This page collects calculated formation energy and mean nearest-neighbour distance for 9 crystals of three elements. The calculations used r2SCAN+D3(BJ)-ATM in the unnamed plane-wave code. The mean atomic mass follows directly from each formula.

| crystal | mean atomic mass (u) | formation energy (eV/atom) | mean nearest-neighbour distance (Å) |
|---|---|---|---|
| Cd4TeSe3 (P3m1) | 101.8 | -0.6761 | 2.67 |
| In4SbAs3 (P-43m) | 100.7 | -0.3130 | 2.67 |
| Ag8SO3 (F-43m) | 78.6 | -0.0848 | 2.09 |
| TaIrO4 (P2_1/c) | 72.9 | -1.9607 | 2.01 |
| GaCuSe2 (I-42d) | 72.8 | -0.5654 | 2.40 |
| LaCuO2 (P6_3/mmc) | 58.6 | -2.4987 | 1.95 |
| ZrHfO4 (Pmmn) | 55.6 | -3.7713 | 2.07 |
| AgPN2 (I-42d) | 41.7 | -0.2052 | 1.83 |
| Al3B5N8 (P3m1) | 15.4 | -0.6281 | 1.62 |

We see no clear pattern between mean atomic mass and formation energy in this set. Of all entries, Ag8SO3 has the highest formation energy, -0.0848 eV/atom. ZrHfO4 has the lowest one, -3.7713 eV/atom.